**Table of elastic constant C33, elastic constant C13, mean nearest-neighbour distance and elastic constant C11 for crystals of space group R3m**

Calculations with PET-MAD-S 1.6 in UPET 0.3.1 give the elastic constant C33, elastic constant C13, mean nearest-neighbour distance and elastic constant C11 of the 18 crystals of space group R3m shown in the table.

```
crystal      C33 (GPa)  C13 (GPa)  mean nearest-neighbour distance (Å)  C11 (GPa)
Hg2PBr              50       12.1                                2.569       66.5
LiCuHBr             63       18.2                                1.931       52.0
CdSnTeSe            43       20.2                                2.930       62.3
AgInTe2             52       23.7                                2.771       59.5
AlGa2InSb4          94       25.0                                2.680       84.2
Al2Ga2Sb3As        113       27.1                                2.584      101.1
Si5Sn3C6           125       27.4                                1.957      159.1
Be3Cd4Te6Se         95       29.0                                2.568       70.1
Al8Bi4AsP3         121       32.4                                2.489       95.1
Al7As6P            141       33.9                                2.439      132.0
Al8Sb3AsP4         132       34.4                                2.442      115.4
LaCuNCl            135       44.1                                2.036       84.4
AlInB2As4          208       50.5                                2.220      136.1
Al3Ga4As4N3        216       57.4                                2.117      145.1
TiVC               274       93.9                                2.043      332.2
GaB4N5             868       94.5                                1.571      635.1
InB4N5             502      112.7                                1.642      638.3
Zr4HfCN4           353      130.2                                2.281      391.3
```

Crystals with a higher elastic constant C33 tend to have a smaller mean nearest-neighbour distance. An exception: Al7As6P has a higher elastic constant C33 than LiCuHBr (141 GPa and 63 GPa), but the mean nearest-neighbour distance of Al7As6P, 2.439 Å, is larger than that of LiCuHBr, 1.931 Å. A further exception is Zr4HfCN4. Its elastic constant C33 is higher than that of Si5Sn3C6 (353 GPa against 125 GPa), yet its mean nearest-neighbour distance is larger (2.281 Å against 1.957 Å). Whether every crystal in the list can be made is not decided by such calculations. Some of them are purely hypothetical.